Below, 12 tellurium vacancies in crystals that contain sulfur are listed together with their outward shift of the neighbours, defect formation energy, gap between filled and empty levels and maximum shift of a host atom. All values were computed in the unnamed plane-wave code with rVV10.

\begin{tabular}{lrrrrrr}
\hline
crystal & crystal structure & defect & mean outward shift of neighbours (Å) & defect formation energy (eV) & gap between filled and empty levels (eV) & max. shift of a host atom (Å) \\
\hline
Mo4Te3Se3S2 & P3m1 & Te vacancy (site 1 of 3), cell of 35 atoms & -0.089 & 1.728 & 0.000 & 0.1 \\
Mo2Te3S & P3m1 & Te vacancy (site 1 of 3), cell of 23 atoms & -0.113 & 2.213 & 0.111 & 0.1 \\
Mo4Te5S3 & Cm & Te vacancy (site 2 of 5), cell of 23 atoms & -0.075 & 2.476 & 0.000 & 0.1 \\
W4Te5S3 & P3m1 & Te vacancy (site 3 of 5), cell of 47 atoms & -0.209 & 1.724 & 0.205 & 0.3 \\
Ge2SnSb6Te9S3 & Cm & Te vacancy (site 6 of 6), cell of 41 atoms & -0.220 & 1.687 & 0.000 & 0.4 \\
Ge4TeSe2S & Pm & Te vacancy, cell of 31 atoms & -0.552 & 1.567 & 0.446 & 0.6 \\
W2Mo2Te5Se2S & Cm & Te vacancy (site 5 of 5), cell of 23 atoms & -0.129 & 2.106 & 0.301 & 0.2 \\
WMo3Te7S & Cm & Te vacancy (site 3 of 7), cell of 23 atoms & -0.109 & 2.852 & 0.000 & 0.1 \\
Ge4Te2SeS & Pm & Te vacancy (site 1 of 2), cell of 31 atoms & -0.563 & 1.768 & 0.408 & 0.6 \\
Bi2Sb2Te5S & Cm & Te vacancy (site 1 of 5), cell of 29 atoms & -0.224 & 1.415 & 0.234 & 0.2 \\
Ge4SnTe4S & R3m & Te vacancy (site 2 of 4), cell of 29 atoms & -0.376 & 2.361 & 0.000 & 0.5 \\
Mo2Te2SeS & Cm & Te vacancy (site 4 of 4), cell of 23 atoms & -0.046 & 2.534 & 0.000 & 0.1 \\
\hline
\end{tabular}

Outward shift of the neighbours and maximum shift of a host atom are negatively correlated in this set: crystals whose outward shift of the neighbours is larger mostly have a smaller maximum shift of a host atom. Compared with the Te vacancy in Bi2Sb2Te5S, the Te vacancy in W4Te5S3 combines a larger outward shift of the neighbours (-0.209 Å versus -0.224 Å) with a larger maximum shift of a host atom (0.3 Å versus 0.2 Å), contrary to the tendency stated above. The defects are neutral, and their energies refer to atoms exchanged with the pure elements.